Here is what I got for 7 crystals of space group P-6m2. The table lists their Poisson's ratio, bulk modulus, mean nearest-neighbour distance and elastic constant C13, all calculated with PET-MAD-S 1.6 in UPET.

```json
[
  {"crystal": "MgHgSe2", "Poisson's ratio": 0.366, "bulk modulus (GPa)": 46.7, "mean nearest-neighbour distance (Å)": 2.6208, "C13 (GPa)": 34.8},
  {"crystal": "InAg2Sb", "Poisson's ratio": 0.434, "bulk modulus (GPa)": 62.9, "mean nearest-neighbour distance (Å)": 2.8298, "C13 (GPa)": 40.8},
  {"crystal": "TiAl2Ag", "Poisson's ratio": 0.272, "bulk modulus (GPa)": 94.1, "mean nearest-neighbour distance (Å)": 2.7853, "C13 (GPa)": 59.5},
  {"crystal": "La2TiS2N2", "Poisson's ratio": 0.374, "bulk modulus (GPa)": 104.1, "mean nearest-neighbour distance (Å)": 2.4239, "C13 (GPa)": 26.6},
  {"crystal": "TaNbB2", "Poisson's ratio": 0.266, "bulk modulus (GPa)": 174.1, "mean nearest-neighbour distance (Å)": 2.2247, "C13 (GPa)": 58.5},
  {"crystal": "VRuGe", "Poisson's ratio": 0.390, "bulk modulus (GPa)": 195.6, "mean nearest-neighbour distance (Å)": 2.5310, "C13 (GPa)": 54.0},
  {"crystal": "HfWN2", "Poisson's ratio": 0.250, "bulk modulus (GPa)": 285.4, "mean nearest-neighbour distance (Å)": 2.1854, "C13 (GPa)": 131.6}
]
```

- I get the highest Poisson's ratio for InAg2Sb, 0.434, and the lowest Poisson's ratio for HfWN2, 0.250.
- The Poisson's ratio and the elastic constant C13 run against each other fairly well: a higher Poisson's ratio mostly means a lower elastic constant C13, with some exceptions.
- One case that doesn't fit is InAg2Sb compared with La2TiS2N2. The Poisson's ratio of InAg2Sb is 0.434 and that of La2TiS2N2 is 0.374, but the elastic constant C13 of InAg2Sb (40.8 GPa) is higher than the 26.6 GPa of La2TiS2N2.